Calculations with PBE in VASP 6.6.1 gave the volume per atom and formation energy of 8 crystals that contain silicon, which are listed in the table. Mean atomic masses were taken from the chemical formulas, not from the calculations.

<table>
<tr><th>crystal</th><th>mean atomic mass (u)</th><th>volume per atom (Å³)</th><th>formation energy (eV/atom)</th></tr>
<tr><td>Ni2PtSi4Ge (P2/m)</td><td>62.18</td><td>14.8</td><td>-0.26</td></tr>
<tr><td>Sr2CoSi2Ge (Fmmm)</td><td>60.50</td><td>23.2</td><td>-0.42</td></tr>
<tr><td>TiCoSi2Ge2 (R3m)</td><td>51.37</td><td>15.7</td><td>-0.28</td></tr>
<tr><td>CaZn2Si2 (Imm2)</td><td>45.40</td><td>18.5</td><td>-0.22</td></tr>
<tr><td>HfSiO4 (I-4m2)</td><td>45.10</td><td>11.5</td><td>-2.93</td></tr>
<tr><td>TiMoSi4 (F222)</td><td>42.69</td><td>13.9</td><td>-0.50</td></tr>
<tr><td>V2CoNiSi8 (R3m)</td><td>37.02</td><td>14.1</td><td>-0.26</td></tr>
<tr><td>TiVSi4 (F222)</td><td>35.19</td><td>13.4</td><td>-0.51</td></tr>
</table>

A larger volume per atom tended to go with a higher formation energy. Against this, Sr2CoSi2Ge had a larger volume per atom than Ni2PtSi4Ge (23.2 Å³ and 14.8 Å³), while its formation energy was lower (-0.42 eV/atom and -0.26 eV/atom). The highest formation energy in the table belonged to CaZn2Si2 (-0.22 eV/atom), the lowest to HfSiO4 (-2.93 eV/atom).